**A survey of mean nearest-neighbour distance, work function and density of states near the Fermi level in films with (100) faces**

Calculations with PBEsol in the unnamed code supplied the mean nearest-neighbour distance, work function and density of states near the Fermi level for the 8 films with (100) faces listed here.

\begin{tabular}{lrrrrr}
\hline
crystal & crystal structure & film & mean nearest-neighbour distance (Å) & work function (eV) & DOS within 0.2 eV of the Fermi level (states/eV per atom) \\
\hline
Rb4K11Ba6Sb9(100) & – & 9 Å, Rb at the surface & 3.5032 & 2.411 & 0.25 \\
La3Sc(100) & Imm2 & 5.4 Å & 3.3045 & 2.873 & 1.89 \\
ZrHfCu(100) & I4mm & 6.3 Å & 2.7336 & 3.890 & 1.24 \\
BaAg2Ge2(100) & I4/mmm & 4.6 Å & 2.6850 & 3.470 & 0.69 \\
TlCu2Te2(100) & I4/mmm & 7.8 Å & 2.6691 & 4.928 & 0.51 \\
Ti2Ta3W5(100) & – & 8 Å, Ti at the surface & 2.6630 & 3.834 & 1.16 \\
TiW2(100) & Fmmm & 7.8 Å & 2.5824 & 4.080 & 0.97 \\
Ni4SiGe(100) & Pmn2\_1 & 3.7 Å & 2.3550 & 4.817 & 0.99 \\
\hline
\end{tabular}

Of all the entries, TlCu2Te2(100) shows the largest work function and Rb4K11Ba6Sb9(100) the smallest: 4.928 eV against 2.411 eV. The table points to an inverse tendency: the mean nearest-neighbour distance mostly declines as the work function grows. The tendency does not hold everywhere. For TlCu2Te2(100), the work function is 4.928 eV, above the 4.080 eV of TiW2(100), but the mean nearest-neighbour distance of TlCu2Te2(100), 2.6691 Å, is larger than that of TiW2(100), 2.5824 Å.